## Calculation of mean nearest-neighbour distance and electron affinity for films that contain sulfur

Listed below are the mean nearest-neighbour distance and electron affinity of 13 films that contain sulfur. All values were calculated at the PBEsol level, with VASP 6.6.1 used throughout.

```
crystal         crystal structure                     film  mean nearest-neighbour distance (Å)  electron affinity (eV)
BaS(11-20)              NiAs type                   10.9 Å                                3.052                   2.296
Mg2SeS(010)                  Pmmn                   16.0 Å                                2.600                   3.094
Pb5Se3S2(100)              I4/mmm                    8.5 Å                                2.802                   3.599
Zn3Se2S(100)               Cmc2_1                    5.9 Å                                2.346                   3.602
Cu2S(001)                       –   8 Å, Cu at the surface                                2.202                   3.732
MgZnCd2S4(010)                 Cm                    6.0 Å                                2.365                   3.735
Cd5Te2S3(110)                   –  10 Å, Te at the surface                                2.535                   4.061
B2CS(11-20)                   R3m                    7.2 Å                                1.637                   4.275
SiS2(110)                   I-42d                    9.5 Å                                2.084                   4.307
Cd3Se2S(010)               Cmc2_1                    7.4 Å                                2.517                   4.368
In2TeS(100)                Pmn2_1                    4.2 Å                                2.658                   4.390
SnS2(001)                   Fd-3m                    7.8 Å                                2.512                   4.964
CdS(001)                rock salt                   16.2 Å                                2.666                   5.021
```

The extremes of the electron affinity are given by CdS(001) with 5.021 eV at the upper end and by BaS(11-20) with 2.296 eV at the lower end. From the values obtained, no clear connection between the mean nearest-neighbour distance and the electron affinity is found.